The table lists the bulk modulus, elastic constant C44, lattice parameter a and shear modulus of 9 crystals with the fluorite structure, calculated with r2SCAN+rVV10 in VASP 6.6.1.

```
crystal,bulk modulus (GPa),C44 (GPa),a (Å),shear modulus (GPa)
HgF2,111.0,13.6,5.541,21
CeO2,196.9,59.3,5.422,81
CdF2,118.5,26.2,5.383,36
HfO2,282.7,76.4,5.025,126
PbF2,81.4,23.4,5.893,24
ZrO2,262.0,72.5,5.082,117
SnO2,245.2,23.2,5.048,75
NiSi2,165.7,88.5,5.373,59
SrF2,78.1,33.4,5.773,36
```

The elastic constant C44 is highest for NiSi2, at 88.5 GPa, and lowest for HgF2, at 13.6 GPa. The shear modulus and the elastic constant C44 tend to increase together across the table. Although SnO2 has a higher shear modulus than SrF2 (75 GPa and 36 GPa), its elastic constant C44 of 23.2 GPa is lower than the 33.4 GPa of SrF2. Another exception concerns CeO2 and NiSi2. The shear modulus of CeO2, 81 GPa, is higher than that of NiSi2, 59 GPa, yet the elastic constant C44 of CeO2, 59.3 GPa, is lower than that of NiSi2, 88.5 GPa.